Given: the density of states near the Fermi level, formation energy and net spin moment per atom of 15 crystals of space group Pmm2, as calculated with PBEsol in VASP. Unlike the other columns, the mean atomic mass comes from the formula, not from the calculations.

```
crystal       DOS within 0.2 eV of the Fermi level (states/eV per atom)  formation energy (eV/atom)  net moment per atom (μB)  mean atomic mass (u)
Ni6PtRu                                                           1.650                       0.044                       0.6                 81.04
Co2Ni3Pd2Pt                                                       1.442                       0.018                       0.9                 87.73
In2Co3Pd3Sn2                                                      0.895                      -0.123                       0.2                 96.31
FeNi                                                              0.875                      -0.007                       1.6                 57.27
VMnNi6                                                            0.855                      -0.159                       0.4                 57.25
Mn2FePd4Pt                                                        0.848                      -0.154                       1.5                 98.31
FeCoNiCu                                                          0.784                       0.070                       1.2                 59.25
MnFeNi5Pd                                                         0.752                      -0.076                       1.2                 63.83
InNi3Cu3Sn                                                        0.749                       0.272                       0.0                 75.03
CaTiAsI                                                           0.502                      -0.585                       0.5                 72.44
RbTiSeO                                                           0.497                      -1.558                       0.2                 57.08
CaVAsBr                                                           0.472                      -0.604                       0.8                 61.46
VCuTeSe                                                           0.469                      -0.127                       0.5                 80.26
TaRuSn2O6                                                         0.312                      -1.650                       0.1                 61.54
BaCrTeS                                                           0.311                      -0.977                       1.0                 87.25
```

At 1.6 μB, the net spin moment per atom of FeNi is the largest. At 0.0 μB, that of InNi3Cu3Sn is the smallest. Here the density of states near the Fermi level does not follow the net spin moment per atom in any clear pattern. For the 4 crystals that contain iron, the mean net spin moment per atom is 1.4 μB. For the rest it is 0.5 μB.